## Overview of Debye temperature and elastic constant C44 in crystals with the zinc-blende structure

The table lists the Debye temperature and elastic constant C44 of 12 crystals with the zinc-blende structure, calculated with AM05 in VASP.

```
crystal	elastic Debye temperature (K)	C44 (GPa)
SiC	1141.18	241.31
SnC	468.38	116.66
InN	373.57	81.48
ZnO	392.81	65.80
GaAs	334.24	55.11
GaSb	254.30	38.25
GeSn	255.99	37.85
CdS	226.87	27.69
HgSe	150.32	23.48
CdSe	185.72	23.42
HgTe	139.39	21.25
CuSe	167.41	16.96
```

In this table, elastic constant C44 and Debye temperature tend to rise together. Against this tendency, InN combines a higher elastic constant C44 than ZnO (81.48 GPa against 65.80 GPa) with a Debye temperature that is lower (373.57 K against 392.81 K). Of all entries, SiC has the highest elastic constant C44, 241.31 GPa, and CuSe the lowest, 16.96 GPa.